# Results for crystals that contain indium: formation energy, density of states near the Fermi level and volume per atom

This memo covers 6 crystals that contain indium. For each one the table gives formation energy, density of states near the Fermi level and volume per atom, as calculated with PBE in GPAW.

| crystal | structure | formation energy (eV/atom) | DOS within 0.2 eV of the Fermi level (states/eV per atom) | volume per atom (Å³) |
|---|---|---|---|---|
| In4Au | Ccce | -0.13 | 0.4 | 25.731 |
| In3Sb | Pmm2 | 0.04 | 0.5 | 27.662 |
| GaInTe2 | R-3m | -0.26 | 0.5 | 28.240 |
| InAgO | Cmme | -0.30 | 0.1 | 20.649 |
| Ga2InBiAs2 | P3m1 | -0.12 | 0.2 | 28.829 |
| TiInN2 | C2/m | -0.43 | 0.4 | 11.477 |

The highest formation energy in the table belongs to In3Sb, at 0.04 eV/atom, and the lowest to TiInN2, at -0.43 eV/atom. In most cases a larger volume per atom goes along with a higher formation energy. The trend breaks for GaInTe2 and In4Au. With 28.240 Å³ against 25.731 Å³, the volume per atom of GaInTe2 is larger, while its formation energy of -0.26 eV/atom is lower than the -0.13 eV/atom of In4Au.